Crystals that contain osmium: volumes per atom

This entry collects the volumes per atom of 11 crystals that contain osmium. The values are results of PBEsol calculations performed with VASP. The values of mean atomic mass are taken from the formula of each crystal and were not calculated.

| crystal | structure | volume per atom (Å³) | mean atomic mass (u) |
|---|---|---|---|
| TiOs | CsCl type | 14.4 | 119 |
| IrOs | WC type | 14.0 | 191 |
| OsMo | WC type | 14.6 | 143 |
| TiOs3 | Cu3Au type | 14.2 | 155 |
| Ba2OsTeO6 | I4/m | 14.3 | 69 |
| ZrOs | rock salt | 19.3 | 141 |
| Ta3Os | Fm-3m | 16.4 | 183 |
| Sr2OsH6 | Fm-3m | 12.0 | 41 |
| Ir3Os | Cu3Au type | 14.1 | 192 |
| RuOs | WC type | 13.6 | 146 |
| ZrOs | CsCl type | 17.1 | 141 |

The mean atomic mass and the volume per atom do not appear to be related in any systematic way here. The largest volume per atom in the table belongs to ZrOs (rock salt) (19.3 Å³). The smallest is that of Sr2OsH6 (12.0 Å³).